The table below lists 8 point defects in crystals that contain tin with their substitution energy, change in volume per atom and distance to the site's neighbours. All values were calculated with PET-OMAD-S in UPET 0.3.1.

| crystal | crystal structure | defect | substitution energy (eV) | change in volume (%) | mean distance to neighbours (Å) |
|---|---|---|---|---|---|
| BaSnO3 | cubic perovskite | Rb-doped, cell of 35 atoms | 3.7 | -0.3 | 2.991 |
| Ge11Sn | P3m1 | Bi-doped, cell of 48 atoms | 1.0 | 1.8 | 2.712 |
| Nb3Sn | Pm-3n | Bi-doped, cell of 32 atoms | 0.6 | 0.4 | 2.970 |
| Au5Sn | R32 | Pb-doped, cell of 24 atoms | 0.6 | 1.2 | 2.996 |
| GaCu6Sn | P-6m2 | Hg-doped, cell of 48 atoms | 0.5 | 0.9 | 2.725 |
| Ag2HgSnSe2S2 | C2 | Te-doped, cell of 32 atoms | 0.3 | 1.0 | 2.770 |
| MgSnAs2 | R3m | In-doped, cell of 28 atoms | 0.2 | 0.8 | 2.630 |
| Ge7Sn | R3m | Ga-doped, cell of 32 atoms | -0.1 | -0.3 | 2.439 |

Crystals with a higher substitution energy mostly have a larger distance to the site's neighbours as well. This does not hold for Bi-doped Ge11Sn and Te-doped Ag2HgSnSe2S2. The substitution energy of Bi-doped Ge11Sn is higher (1.0 eV against 0.3 eV), but its distance to the site's neighbours of 2.712 Å is smaller than the 2.770 Å of Te-doped Ag2HgSnSe2S2. Rb-doped BaSnO3 has the highest substitution energy of all entries (3.7 eV), while Ga-doped Ge7Sn has the lowest (-0.1 eV).

These are neutral defects. Their energies are calculated for atoms exchanged with the pure elements.